### A table of maximum shift of a host atom and density of states near the Fermi level for point defects in crystals that contain rhodium

The table below lists the maximum shift of a host atom and density of states near the Fermi level of 15 point defects in crystals that contain rhodium, and every value in it was calculated with PBEsol in the unnamed plane-wave code.

```
crystal      crystal structure                                                                defect  max. shift of a host atom (Å)  DOS within 0.4 eV of the Fermi level (states/eV per atom)
BaSrRh4Ge4                C2/m                                     Rh interstitial, cell of 31 atoms                            0.5                                                       0.36
ThAlRh                   P-62m                                      B interstitial, cell of 28 atoms                            0.4                                                       0.62
K2RhF6                   P-3m1                                           K vacancy, cell of 26 atoms                            0.2                                                       0.53
Al5Rh2                P6_3/mmc                  Al vacancy (next to 4 Al and 3 Rh), cell of 27 atoms                            0.1                                                       0.32
ThRhSi3                   I4mm                                   Si-on-Rh antisite, cell of 25 atoms                            0.1                                                       0.48
Rh                         fcc                                      N interstitial, cell of 28 atoms                            0.1                                                       1.32
Zr2Rh                   I4/mcm                                   Zr-on-Rh antisite, cell of 24 atoms                            0.1                                                       1.22
Al3CoRhRu                 Amm2      Al vacancy (next to 6 Al, 2 Co, 2 Rh and 4 Ru), cell of 23 atoms                            0.1                                                       0.60
Rh3Si2                   P-3m1  Si vacancy, −1% biaxial strain in the (0001) plane, cell of 29 atoms                            0.1                                                       0.42
Al6CoRh2Ru3               Cmmm                            Ru vacancy (site 2 of 2), cell of 35 atoms                            0.1                                                       0.49
CuRh2Se4                spinel                                          Cu vacancy, cell of 27 atoms                            0.0                                                       0.50
Al6Cu5Rh                  Pmmm     Rh-on-Cu antisite (next to 8 Al, 5 Cu and 1 Rh), cell of 24 atoms                            0.0                                                       0.25
RhRu11                    Amm2                                      H interstitial, cell of 37 atoms                            0.0                                                       0.78
MnAl2FeRh4              P4/mmm                            Al vacancy (site 1 of 2), cell of 31 atoms                            0.0                                                       0.53
Al3Rh2Ru                P4/mmm                                   Rh-on-Ru antisite, cell of 24 atoms                            0.0                                                       0.25
```

For these crystals, the maximum shift of a host atom varies without any clear link to the density of states near the Fermi level.